**Volume per atom, formation energy and band gap of crystals of space group Pm-3m that contain oxygen**

The table below gives the volume per atom, formation energy and band gap of 11 crystals of space group Pm-3m that contain oxygen. All values were obtained from PBEsol calculations carried out in Quantum ESPRESSO 7.5.

| crystal | volume per atom (Å³) | formation energy (eV/atom) | band gap (eV) |
|---|---|---|---|
| CdNi3O4 | 9.907 | −0.451 | 0.00 |
| BaCa3O | 29.076 | −0.826 | 0.00 |
| Zn3CdO4 | 10.698 | −1.191 | 0.00 |
| Sc3GaO | 15.907 | −1.628 | 0.00 |
| Sr4S3O | 24.565 | −2.211 | 2.03 |
| Ba4SO3 | 24.235 | −2.287 | 1.82 |
| Ca3ZnO4 | 12.630 | −2.576 | 1.17 |
| Ca4SO3 | 16.118 | −2.608 | 2.76 |
| CaMg3O4 | 10.654 | −2.727 | 3.52 |
| Hf3GeO8 | 10.325 | −2.896 | 0.00 |
| Ca3MgO4 | 12.700 | −2.900 | 3.48 |

Broadly speaking, the formation energy and the band gap move in opposite directions: where the former is higher, the latter is usually smaller. The comparison of Sr4S3O with Hf3GeO8 runs counter to this trend. Although Sr4S3O has the higher formation energy of the two (−2.211 eV/atom against −2.896 eV/atom), its band gap is larger (2.03 eV against 0.00 eV). Hf3GeO8 and Ca3MgO4 have almost the same formation energy (−2.896 eV/atom and −2.900 eV/atom) but clearly different values of the band gap (0.00 eV and 3.48 eV). Averaged over the 5 crystals that contain calcium, the band gap is 2.19 eV. For the other crystals the mean is 0.64 eV.